### Volume per atom, density and Fermi velocity in a set of crystals of space group R3m

Listed here are 17 crystals of space group R3m with their volume per atom, density and Fermi velocity, calculated at the rev-vdW-DF2 level using VASP.

```
crystal	volume per atom (Å³)	density (g/cm³)	mean Fermi velocity (×10⁵ m/s)
CrCuIN	17.6	6.06	2.464
ReTe2	26.0	9.39	2.537
RuSnN2	15.2	6.76	2.623
TaC	12.9	12.38	3.193
VInGeC	15.7	6.63	3.349
MnPtTeS	21.5	7.90	3.976
TiGeSnC	19.2	5.43	4.484
TaSiSnC	16.3	8.67	4.582
ZnTe2C	22.1	6.26	4.716
MgIrAs2	23.6	6.43	4.788
GePbCS	19.0	7.09	5.313
PdPtS2	17.6	8.62	5.709
TiNbCN	10.5	6.61	6.116
PdPtSe2	19.7	9.69	6.312
BeGeTeC	16.8	5.48	7.066
B2TeC	12.5	5.34	8.258
GePbTeC	21.7	8.04	12.209
```

I find no clear connection between the density and the Fermi velocity of these crystals. At 12.209 ×10⁵ m/s, the Fermi velocity of GePbTeC is the highest in the set. The lowest Fermi velocity belongs to CrCuIN, with 2.464 ×10⁵ m/s. The density does not separate MnPtTeS and GePbTeC (7.90 g/cm³ against 8.04 g/cm³), but the Fermi velocity does, at 3.976 ×10⁵ m/s and 12.209 ×10⁵ m/s.